Density of states near the Fermi level and surface energy of films that contain silver

Each row gives density of states near the Fermi level and surface energy for one of 11 films that contain silver. The numbers were calculated with PBE, using VASP.

```
crystal,crystal structure,film,DOS within 0.2 eV of the Fermi level (states/eV per atom),surface energy (J/m²)
CoAgAs4(010),P2_1/c,6.0 Å,0.3,0.4
Li2Ag(11-20),R3m,5.9 Å,0.3,0.5
CdAg2(100),Immm,9.1 Å,0.4,0.8
AgAu2Pd(11-20),P-6m2,5.8 Å,0.5,1.0
Al2CuAg2(010),Immm,5.9 Å,0.5,1.1
CuAg2Sn(100),Pmmn,4.7 Å,0.5,0.6
In3Ag2(10-10),P-3m1,4.1 Å,0.6,0.6
Al4CoAg(11-20),R-3m,6.2 Å,0.6,1.2
Hf2Ag(100),I4/mmm,8.0 Å,1.0,1.9
TiTaAl3Ag(010),Amm2,4.0 Å,1.1,1.7
Ni2AgAu(010),C2/m,6.9 Å,1.1,1.2
```

Crystals with a higher surface energy mostly have a higher density of states near the Fermi level as well. AgAu2Pd(11-20) breaks the pattern when set beside In3Ag2(10-10). Its surface energy is higher (1.0 J/m² against 0.6 J/m²). Its density of states near the Fermi level, however, is lower (0.5 states/eV per atom against 0.6 states/eV per atom).

The highest surface energy in the table belongs to Hf2Ag(100), at 1.9 J/m². The lowest belongs to CoAgAs4(010), at 0.4 J/m². The 3 crystals that contain aluminium have a mean surface energy of 1.3 J/m². The others average 0.9 J/m².